Here we have 9 films with (11-20) faces, and for each one the table lists the work function and density of states near the Fermi level, which we calculated with LDA in SIESTA. Just so it's clear, the relaxation of the structures was done earlier, with PBE.

```
crystal            crystal structure   film  work function (eV)  DOS within 0.2 eV of the Fermi level (states/eV per atom)
Si2GeC(11-20)                   P3m1  5.2 Å                5.07                                                        0.5
Pd2Ir2SiGe(11-20)               P3m1  8.2 Å                5.02                                                        0.7
Co2Pd(11-20)               CdI2 type  3.9 Å                4.58                                                        1.3
TaWN2(11-20)                   P-6m2  8.7 Å                4.44                                                        0.4
TaSiC2(11-20)                    R3m  8.0 Å                4.25                                                        0.3
TaNbC(11-20)                    P3m1  4.7 Å                3.43                                                        0.8
ZrHfN2(11-20)                  P-6m2  9.5 Å                3.39                                                        0.5
TiNbAlC(11-20)                 P-6m2  7.7 Å                3.37                                                        0.6
Ti2NCl(11-20)                  P-6m2  6.0 Å                3.28                                                        0.9
```

Knowing the density of states near the Fermi level of a crystal in this table doesn't really tell you much about its work function. For density of states near the Fermi level, the two ends are Co2Pd(11-20) at 1.3 states/eV per atom and TaSiC2(11-20) at 0.3 states/eV per atom.